**Table of mean nearest-neighbour distance and maximum zone-centre phonon frequency without LO shift for crystals of space group R3m**

The table lists mean nearest-neighbour distance and maximum zone-centre phonon frequency without LO shift for 9 crystals of space group R3m, calculated with SevenNet-0+D3(BJ) in SevenNet.

| crystal | mean nearest-neighbour distance (Å) | max. phonon at Γ, no LO shift (cm⁻¹) |
|---|---|---|
| YAlO3 | 2.065 | 654.83 |
| MnCdS2 | 2.429 | 289.40 |
| Zn5Te2Se2S | 2.467 | 275.57 |
| MnCdSe2 | 2.550 | 219.83 |
| MoTeSe | 2.603 | 283.78 |
| InAlSb2 | 2.713 | 289.37 |
| MnCdTe2 | 2.724 | 182.57 |
| InSbTeSe2 | 2.821 | 181.51 |
| InSb3Te4Se2 | 2.931 | 173.86 |

The maximum zone-centre phonon frequency without LO shift is highest for YAlO3 (654.83 cm⁻¹) and lowest for InSb3Te4Se2 (173.86 cm⁻¹). In most cases a crystal with a higher maximum zone-centre phonon frequency without LO shift has a smaller mean nearest-neighbour distance.

InAlSb2 is an exception: its maximum zone-centre phonon frequency without LO shift is higher than that of Zn5Te2Se2S (289.37 cm⁻¹ against 275.57 cm⁻¹), yet its mean nearest-neighbour distance is larger (2.713 Å against 2.467 Å). With only one element changing down its group, the maximum zone-centre phonon frequency without LO shift decreases throughout: MnCdS2 289.40 cm⁻¹, MnCdSe2 219.83 cm⁻¹, MnCdTe2 182.57 cm⁻¹. Mean maximum zone-centre phonon frequency without LO shift: 219.46 cm⁻¹ for the 5 crystals that contain tellurium, 363.36 cm⁻¹ for the rest.

These calculations do not show whether all of these crystals can be made. Some exist only on paper.